Below you will find 10 films that contain arsenic. Their band gap and ionisation energy were computed with HSE06@PBE in GPAW 26.7.0. The geometries come from an earlier relaxation with LDA.

```
crystal           crystal structure                    film  band gap (eV)  ionisation energy (eV)
GaAlAs2(010)                     Cm                  11.9 Å          1.969                    5.58
Al2In2As3P(010)                  Cm                   4.1 Å          2.443                    5.85
Ga2AsP(11-20)                   R3m                   9.7 Å          1.400                    5.46
Al2AsP(11-20)                  P3m1                   5.9 Å          1.800                    6.01
B3SbAs2(100)                   Imm2                   6.9 Å          1.175                    5.47
AlGa4As5(010)                    Cm                   4.0 Å          2.303                    5.69
Si15As2N18(0001)                  –  7 Å, As at the surface          1.982                    5.85
AlIn2As2P(010)                   Cm                   8.2 Å          1.933                    5.57
AlGa2In2As5(010)                 Cm                   6.1 Å          0.848                    5.39
GaAl3As4(010)                    Cm                   9.9 Å          2.104                    5.76
```

Al2In2As3P(010) comes out on top in band gap, at 2.443 eV, while AlGa2In2As5(010) sits at the bottom with 0.848 eV. On the whole, a higher ionisation energy goes with a larger band gap in this table. Expect some exceptions. The tendency does not hold for Al2AsP(11-20) and AlGa4As5(010). The ionisation energy of Al2AsP(11-20) is 6.01 eV and that of AlGa4As5(010) is 5.69 eV, but the band gap of Al2AsP(11-20) (1.800 eV) is smaller than that of AlGa4As5(010) (2.303 eV).